### Elastic constant C11, band gap and Young's modulus of crystals that contain scandium from calculation

We report the elastic constant C11, band gap and Young's modulus of 10 crystals that contain scandium. Each value was calculated with PBE, as implemented in VASP.

```
crystal,C11 (GPa),band gap (eV),Young's modulus (GPa)
LaSc3 (Fm-3m),50.4,0.000,45.70
ScGaAu2S4 (P-3m1),76.7,0.807,55.80
BaSc2B2O7 (R32),108.9,4.244,46.42
Sc3CdC (Pm-3m),133.2,0.000,122.42
ScPdSb (half-Heusler),145.5,0.276,119.09
ScNiSb (half-Heusler),194.2,0.255,163.01
Sc3AlC (Pm-3m),220.5,0.000,196.40
Sc3SnC (Pm-3m),222.5,0.000,193.13
ScAlIn2O6 (P-6m2),254.8,2.033,180.03
Sc2AlN3 (I-4m2),261.4,2.091,146.34
```

The elastic constant C11 is highest for Sc2AlN3 (261.4 GPa) and lowest for LaSc3 (50.4 GPa). Where the elastic constant C11 is higher, the Young's modulus is usually higher too. Compared with Sc3AlC, Sc2AlN3 has a higher elastic constant C11 (261.4 GPa against 220.5 GPa) but a lower Young's modulus (146.34 GPa against 196.40 GPa), contrary to the trend.